### Single layers that contain sulfur: minimum direct gap, effective hole mass and effective electron mass

Calculated minimum direct gap, effective hole mass and effective electron mass are given for 6 single layers that contain sulfur, using PBEsol as implemented in FLEUR MaX-R8.1. Crystal structures were relaxed beforehand with PBE.

| crystal | minimum direct gap (eV) | hole mass (mₑ) | electron mass (mₑ) |
|---|---|---|---|
| ZrSeS | 1.214 | 0.20 | 0.4 |
| ZrTiPtS6 | 1.182 | 0.43 | 1.4 |
| ZrHfTiS6 | 1.065 | 0.21 | 0.5 |
| HfS2 | 1.986 | 0.25 | 0.4 |
| ZrHf2TiS8 | 0.642 | 0.22 | 0.5 |
| In2SeS | 1.538 | 4.40 | 0.2 |

Minimum direct gaps range from 0.642 eV for ZrHf2TiS8 to 1.986 eV for HfS2. A larger effective electron mass mostly goes with a smaller minimum direct gap, though not in every case.

This does not hold for ZrTiPtS6 and ZrHf2TiS8: ZrTiPtS6 has the larger effective electron mass (1.4 mₑ against 0.5 mₑ), but its minimum direct gap is larger (1.182 eV against 0.642 eV). A mean minimum direct gap of 0.963 eV is found for the 3 crystals that contain titanium. The remaining crystals average 1.579 eV.